Calculated degree of spin polarisation near the Fermi level, density of states near the Fermi level and maximum atomic spin moment for crystals that contain cobalt

The table below lists degree of spin polarisation near the Fermi level, density of states near the Fermi level and maximum atomic spin moment for 7 crystals that contain cobalt. These are calculated values, obtained with TPSS using Quantum ESPRESSO. The atomic positions and cell shapes were taken from a prior PBEsol relaxation. The mean atomic mass in the table is not a calculated result. It follows directly from the formula.

\begin{tabular}{lrrrr}
\hline
crystal & degree of spin polarisation (\%) & DOS within 0.2 eV of the Fermi level (states/eV per atom) & max. spin moment of an atom (μB) & mean atomic mass (u) \\
\hline
CoSi (Pmmn) & 9 & 0.54 & 0.5 & 43.51 \\
CoRh (Cmcm) & 16 & 1.07 & 2.0 & 80.92 \\
FeCoNiPt (Pmmm) & 41 & 0.57 & 3.0 & 92.14 \\
FeCoB2 (Pmc2\_1) & 59 & 0.44 & 1.2 & 34.10 \\
CoSi (CsCl type) & 61 & 0.73 & 0.7 & 43.51 \\
FeCo (P2\_1/m) & 61 & 0.72 & 2.7 & 57.39 \\
CoNiCuPt (Pmmm) & 63 & 0.90 & 2.0 & 94.06 \\
\hline
\end{tabular}

If you compare maximum atomic spin moments and mean atomic masses, the crystals with the larger maximum atomic spin moments mostly also have the higher mean atomic masses. FeCoB2 and CoSi (Pmmn) are a case where the trend breaks. Although FeCoB2 has the larger maximum atomic spin moment, at 1.2 μB versus 0.5 μB, its mean atomic mass is lower, at 34.10 u versus 43.51 u.